Each row of the table is one of 9 films that contain selenium. The columns hold ionisation energy, band gap and electron affinity, and these were computed in GPAW 26.7.0 with PBEsol. The crystal structures were relaxed beforehand with LDA, a different method from the one used for these values.

| crystal | crystal structure | film | ionisation energy (eV) | band gap (eV) | electron affinity (eV) |
|---|---|---|---|---|---|
| SiSe2O6(010) | P2_1/c | 6.5 Å | 7.01 | 2.53 | 4.48 |
| Sc2SeS2(100) | I-4m2 | 7.6 Å | 5.69 | 0.44 | 5.25 |
| Cd2TeSe(11-20) | P3m1 | 4.4 Å | 5.67 | 2.22 | 3.45 |
| GaTlSe2(100) | I4/mcm | 15.6 Å | 5.30 | 0.42 | 4.88 |
| ZnCd2Te2Se(010) | Imm2 | 8.7 Å | 5.16 | 1.18 | 3.98 |
| ZnHg2Te2Se(010) | – | 13 Å, Se at the surface | 5.01 | 0.50 | 4.51 |
| GaCu2BSe4(100) | I-4 | 13.3 Å | 4.96 | 0.28 | 4.68 |
| CdPbTeSe(11-20) | R3m | 8.5 Å | 4.69 | 0.91 | 3.78 |
| Ge2Sb2Se5(010) | Cm | 11.2 Å | 4.49 | 0.47 | 4.02 |

SiSe2O6(010) has the largest band gap in the table, 2.53 eV. At the other end, GaCu2BSe4(100) has the smallest band gap, 0.28 eV. Compare the columns for band gap and electron affinity. Where the band gap is larger, the electron affinity is mostly smaller. Not every pair fits. Compare SiSe2O6(010) (band gap 2.53 eV, electron affinity 4.48 eV) with CdPbTeSe(11-20) (band gap 0.91 eV, electron affinity 3.78 eV). The band gap is larger for SiSe2O6(010), and yet the electron affinity is larger.